# Results for crystals of space group Cm: density, formation energy and Young's modulus

The table below lists the density, formation energy and Young's modulus of 10 crystals of space group Cm, as they were calculated with PET-OMAD-S in UPET. No calculation was needed for the mean atomic mass, which was obtained from the formula of each crystal.

```
crystal	mean atomic mass (u)	density (g/cm³)	formation energy (eV/atom)	Young's modulus (GPa)
Pd5Pt3Si4Ge4	95.0	10.306	-0.602	151
HfVSiGe	82.5	8.816	-0.340	117
Cd2Hg6SeS7	108.2	7.025	-0.298	39
SiGeSnN4	39.4	6.259	-0.260	385
Ga4SbAs2P	72.7	5.168	-0.259	90
VGaC2	36.2	5.067	0.413	157
Ba2Mg4Sb3As	81.2	4.450	-0.809	62
Ga5AsP4	54.7	4.416	-0.382	111
Si4SnC5	29.1	4.276	-0.009	345
B4AsP3	26.4	3.631	-0.311	297
```

The values of the Young's modulus spanned the range between Cd2Hg6SeS7, with 39 GPa, and SiGeSnN4, with 385 GPa. Where the mean atomic mass was higher, the Young's modulus was mostly lower. This did not hold for Pd5Pt3Si4Ge4 and Ga4SbAs2P. The mean atomic mass of Pd5Pt3Si4Ge4 was higher (95.0 u against 72.7 u), while its Young's modulus was higher (151 GPa against 90 GPa). Similarly, SiGeSnN4 showed a higher mean atomic mass than B4AsP3 (39.4 u and 26.4 u, respectively) and nevertheless a Young's modulus that was higher (385 GPa and 297 GPa). The mean Young's modulus was 250 GPa for the 4 crystals that contain silicon and 126 GPa for the others. Calculations of this kind did not show whether all of these crystals could be made, and some of them existed only on paper.